### Crystals of space group P2_1/m compared by density and mean nearest-neighbour distance

This entry covers 9 crystals of space group P2_1/m. Their density and mean nearest-neighbour distance were calculated with SevenNet-l3i5+D3(BJ), using SevenNet. Unlike the other columns, the mean atomic mass follows directly from the formula.

```
crystal   mean atomic mass (u)  density (g/cm³)  mean nearest-neighbour distance (Å)
BiSbTe3                 142.71              7.3                                3.028
Mo2Se3S                  76.81              6.6                                2.473
ZnSnO2                   54.02              6.1                                2.095
Ag2CO3                   45.96              6.1                                1.608
MgZnCdO3                 41.68              6.4                                2.144
Sc3InN4                  38.21              5.5                                2.250
AgCNO                    37.47              4.3                                1.434
TiS3                     36.01              3.4                                2.246
Mg2ZnO3                  27.00              4.7                                2.108
```

BiSbTe3 has the highest density in the table, at 7.3 g/cm³. TiS3 has the lowest, at 3.4 g/cm³. Crystals with a higher mean atomic mass mostly have a higher density as well. The tendency has exceptions. ZnSnO2 has a higher mean atomic mass than MgZnCdO3, at 54.02 u against 41.68 u. Yet its density is lower, at 6.1 g/cm³ against 6.4 g/cm³. ZnSnO2 is the less dense of the two, even with heavier atoms. Its volume per atom is 14.67 Å³, while that of MgZnCdO3 is 10.84 Å³. As density is mean atomic mass divided by volume per atom, the volume difference decides it.